For this report, the formation energy and mean nearest-neighbour distance of 10 crystals that contain hafnium were calculated with PBEsol using VASP 6.6.1, and the results are collected in the following table.

```
crystal	structure	formation energy (eV/atom)	mean nearest-neighbour distance (Å)
SrHf2PbO6	I-42m	-3.0823	2.177
HfNbSi4	Amm2	-0.5675	2.534
MgHfO3	Pnma	-3.2409	2.045
BaZrHfSnO6	Fmm2	-3.0029	2.152
HfIrRu2O8	P2/m	-1.6465	1.968
Zr2HfTiSe8	R3m	-1.0019	2.633
HfTi3V2N6	Pmm2	-1.6786	2.077
HfTa3C4	P4/mmm	-0.7706	2.227
HfSnPbC	P3m1	0.6734	2.442
ZrHfTi2Si4Ge4	C222	-0.5655	2.621
```

The two ends of the range of mean nearest-neighbour distance are Zr2HfTiSe8, with the largest mean nearest-neighbour distance of 2.633 Å, and HfIrRu2O8, with the smallest mean nearest-neighbour distance of 1.968 Å. There is a tendency in the table for a larger mean nearest-neighbour distance to go together with a higher formation energy, even if not every crystal fits it. When SrHf2PbO6 and HfIrRu2O8 are compared, the tendency is reversed: SrHf2PbO6 has the larger mean nearest-neighbour distance, 2.177 Å against 1.968 Å, yet its formation energy is lower, -3.0823 eV/atom against -1.6465 eV/atom. The crystals Zr2HfTiSe8 and HfSnPbC break the pattern as well, since Zr2HfTiSe8 combines the larger mean nearest-neighbour distance of the two (2.633 Å vs. 2.442 Å) with a lower formation energy (-1.0019 eV/atom vs. 0.6734 eV/atom).

This type of calculation does not reveal whether each of these crystals can be made, and some of them have only been proposed on paper.